For 7 crystals of space group R-3m, the Fermi velocity and density of states near the Fermi level were calculated with PBE. The calculations were run in FLEUR, and the results are collected in the table.

| crystal | mean Fermi velocity (×10⁵ m/s) | DOS within 0.2 eV of the Fermi level (states/eV per atom) |
|---|---|---|
| AlAu | 11.14 | 0.356 |
| Mg | 10.25 | 0.400 |
| TaWC2 | 7.24 | 0.388 |
| CoAg3 | 4.44 | 0.700 |
| CrMoC2 | 3.69 | 0.514 |
| Fe3Co | 2.58 | 1.514 |
| Ni3Cu | 2.45 | 1.399 |

Fermi velocity and density of states near the Fermi level tend to run in opposite directions: where the Fermi velocity is higher, the density of states near the Fermi level is mostly lower. Mg and TaWC2 go against this. Although the Fermi velocity of Mg (10.25 ×10⁵ m/s) is higher than that of TaWC2 (7.24 ×10⁵ m/s), a higher density of states near the Fermi level is obtained for Mg: 0.400 states/eV per atom against 0.388 states/eV per atom. Among the listed crystals, the density of states near the Fermi level is highest for Fe3Co, at 1.514 states/eV per atom, and lowest for AlAu, at 0.356 states/eV per atom.